## Fluorine-doped crystals: change in volume per atom and distance to the site's neighbours

This table gives change in volume per atom and distance to the site's neighbours for 16 fluorine-doped crystals. They were computed in MACE 0.3.16 at the MACE-MPA-0 level.

| crystal | crystal structure | defect | change in volume (%) | mean distance to neighbours (Å) |
|---|---|---|---|---|
| LiCoO2 | R-3m | F-doped, cell of 28 atoms | 3.4 | 2.16 |
| SiO2 | P4_2/mnm | F-doped, cell of 24 atoms | 2.6 | 1.99 |
| Mn3BiO8 | R-3m | F-doped, cell of 24 atoms | 2.2 | 2.12 |
| Na6MgO4 | P6_3mc | F-doped, cell of 44 atoms | 2.0 | 2.05 |
| ZnO | I4/mmm | F-doped, −0.8% biaxial strain in the (001) plane, cell of 32 atoms | 1.6 | 2.27 |
| TaC | I4/mmm | F-doped, −2% biaxial strain in the (001) plane, cell of 32 atoms | 1.3 | 2.38 |
| ZrHfS3O | Amm2 | F-doped, cell of 24 atoms | 1.1 | 2.36 |
| Ca2CuO3 | Immm | F-doped, cell of 30 atoms | 1.1 | 2.03 |
| WO3 | ReO3 type | F-doped, cell of 32 atoms | 0.8 | 2.03 |
| In2SiGeO7 | Cm | F-doped, cell of 33 atoms | 0.8 | 1.87 |
| BaTi2As2O | P4/mmm | F-doped, cell of 24 atoms | 0.7 | 2.14 |
| ScInCu2O4 | C2/m | F-doped, −0.75% biaxial strain in the (001) plane, cell of 32 atoms | 0.6 | 1.87 |
| ScAl2GaO6 | Imm2 | F-doped, cell of 40 atoms | 0.5 | 2.13 |
| MnIn2O4 | spinel | F-doped, cell of 28 atoms | 0.4 | 2.35 |
| NaCu7O4 | C2/m | F-doped, cell of 24 atoms | -0.2 | 2.22 |
| CsH | CsCl type | F-doped, cell of 32 atoms | -1.3 | 3.29 |

The largest change in volume per atom in the table belongs to F-doped LiCoO2, at 3.4 %, and the smallest to F-doped CsH, at -1.3 %. The distance to the site's neighbours and the change in volume per atom show no clear relation in this table.